### Change in volume per atom and distance to the site's neighbours across point defects in crystals that contain bismuth

This entry records change in volume per atom and distance to the site's neighbours for 9 point defects in crystals that contain bismuth. None of the values are measured: each comes from a MACE-MPA-0+D3(BJ) calculation in MACE.

| crystal | crystal structure | defect | change in volume (%) | mean distance to neighbours (Å) |
|---|---|---|---|---|
| Cs2AgBiBr6 | Fm-3m | K-doped, cell of 40 atoms | 3.030 | 2.95 |
| Bi2Sb2Te5S | Pm | Br-doped, cell of 40 atoms | 1.397 | 3.12 |
| Bi2Te3 | R-3m | 7.14% Pb | -0.050 | 3.21 |
| BiSBr | Pnma | Ge-doped, cell of 24 atoms | -0.473 | 2.80 |
| Bi2SeO2 | I4/mmm | Sb-doped, cell of 25 atoms | 1.329 | 3.56 |
| Sc2BiSbTe2Se4 | P1 | P-doped, cell of 30 atoms | -1.180 | 2.65 |
| Bi2SiO5 | Cmc2_1 | Sb-doped, cell of 32 atoms | -0.515 | 2.35 |
| La3Au3Bi4 | I-43d | Cd-doped, cell of 40 atoms | 0.461 | 3.08 |
| Bi2S2O | P4/nmm | 5% P | -0.059 | 2.50 |

There is a general tendency in the table for a larger distance to the site's neighbours to go with a larger change in volume per atom, although it does not hold for every pair. Bi2Te3 with 7.14% Pb goes against this: its distance to the site's neighbours is larger than that of K-doped Cs2AgBiBr6 (3.21 Å against 2.95 Å), yet its change in volume per atom is smaller (-0.050 % against 3.030 %). The largest change in volume per atom in the table belongs to K-doped Cs2AgBiBr6 (3.030 %), and the smallest to P-doped Sc2BiSbTe2Se4 (-1.180 %).